# Point defects in crystals that contain germanium compared by outward shift of the neighbours and maximum shift of a host atom

For 7 point defects in crystals that contain germanium the table gives outward shift of the neighbours and maximum shift of a host atom. The numbers were calculated with Tersoff, run in LAMMPS.

```
crystal	crystal structure	defect	mean outward shift of neighbours (Å)	max. shift of a host atom (Å)
Si5Ge	P3m1	Si vacancy (site 4 of 10), cell of 47 atoms	0.64	0.758
Ge	P4_32_12	Ge vacancy (site 1 of 2), cell of 23 atoms	0.46	0.911
SiGe9	I-4	Ge-on-Si antisite, cell of 40 atoms	0.03	0.033
SiGe3	R-3m	Ge-on-Si antisite, cell of 32 atoms	0.03	0.035
SiGe	P3m1	Ge-on-Si antisite (site 2 of 4), cell of 32 atoms	0.03	0.033
Si7Ge3	R3m	Si-on-Ge antisite (next to 4 Ge), cell of 40 atoms	-0.03	0.033
Si3Ge	P3m1	Si vacancy (site 9 of 9), cell of 35 atoms	-0.62	2.537
```

Sorting by maximum shift of a host atom does not put the outward shift of the neighbours in any recognisable order. Looking at outward shift of the neighbours, the range runs from -0.62 Å for the Si vacancy in Si3Ge up to 0.64 Å for the Si vacancy in Si5Ge.